Calculated ionisation energy, mean nearest-neighbour distance, electron affinity and surface energy of films with (11-20) faces that contain phosphorus

This table shows the ionisation energy, mean nearest-neighbour distance, electron affinity and surface energy of 11 films with (11-20) faces that contain phosphorus. None of the values is measured: all were calculated in Quantum ESPRESSO with PBEsol.

\begin{tabular}{lrrrrrr}
\hline
crystal & crystal structure & film & ionisation energy (eV) & mean nearest-neighbour distance (Å) & electron affinity (eV) & surface energy (J/m²) \\
\hline
Ba2TlPCl2(11-20) & P-6m2 & 4.4 Å & 2.90 & 2.986 & 2.5 & 0.35 \\
In2SbP(11-20) & P3m1 & 8.7 Å & 4.98 & 2.592 & 3.9 & 0.38 \\
In3As2P(11-20) & P3m1 & 4.2 Å & 5.19 & 2.541 & 3.6 & 0.48 \\
ZnIn4P4S(11-20) & R3m & 8.2 Å & 5.29 & 2.445 & 4.0 & 0.61 \\
MgZn2P2(11-20) & P-3m1 & 5.9 Å & 4.92 & 2.430 & 4.4 & 0.94 \\
Ga5Sb2As2P(11-20) & R3m & 4.1 Å & 5.12 & 2.415 & 3.8 & 0.48 \\
Ga3In2P5(11-20) & R3m & 7.9 Å & 5.32 & 2.388 & 4.1 & 0.71 \\
Al2AsP(11-20) & R3m & 9.9 Å & 5.49 & 2.368 & 4.7 & 0.88 \\
AlP(11-20) & wurtzite & 9.6 Å & 5.81 & 2.335 & 4.0 & 0.91 \\
Ga2AsP(11-20) & R3m & 3.9 Å & 5.40 & 2.324 & 3.8 & 0.61 \\
GaBP2(11-20) & P3m1 & 5.2 Å & 5.34 & 2.026 & 5.3 & 0.79 \\
\hline
\end{tabular}

There is a tendency in the table for the mean nearest-neighbour distance to be smaller where the ionisation energy is higher. In3As2P(11-20) and MgZn2P2(11-20) are one example that goes against this tendency. In3As2P(11-20) has the higher ionisation energy (5.19 eV against 4.92 eV), but its mean nearest-neighbour distance is larger: 2.541 Å against 2.430 Å. A further exception is ZnIn4P4S(11-20) compared with Ga5Sb2As2P(11-20): its ionisation energy is higher (5.29 eV against 5.12 eV), yet its mean nearest-neighbour distance is larger (2.445 Å against 2.415 Å). Among the crystals in the table, Ba2TlPCl2(11-20) has the largest mean nearest-neighbour distance (2.986 Å), and GaBP2(11-20) has the smallest mean nearest-neighbour distance (2.026 Å).